Crystals of space group I4/mcm that contain lead: mean nearest-neighbour distance and density

Here we collect 10 crystals of space group I4/mcm that contain lead and list their mean nearest-neighbour distance and density. All values were calculated with SevenNet-l3i5, using SevenNet.

```
crystal  mean nearest-neighbour distance (Å)  density (g/cm³)
AuPb2                                   3.10           12.527
RhPb2                                   2.94           12.441
PdPb2                                   3.01           11.794
FePb2                                   2.89           11.664
HgPb2                                   3.20           11.257
HfPbO3                                  2.21           10.169
RuPbO3                                  2.13            9.252
GePb3O5                                 2.13            8.961
BaPbO3                                  2.32            7.906
PbS2                                    2.43            6.190
```

You will see that density and mean nearest-neighbour distance tend to rise together: where the density is higher, the mean nearest-neighbour distance is mostly larger as well. RhPb2 and HgPb2 run against this: RhPb2 has the higher density (12.441 g/cm³ against 11.257 g/cm³), yet its mean nearest-neighbour distance is smaller (2.94 Å against 3.20 Å).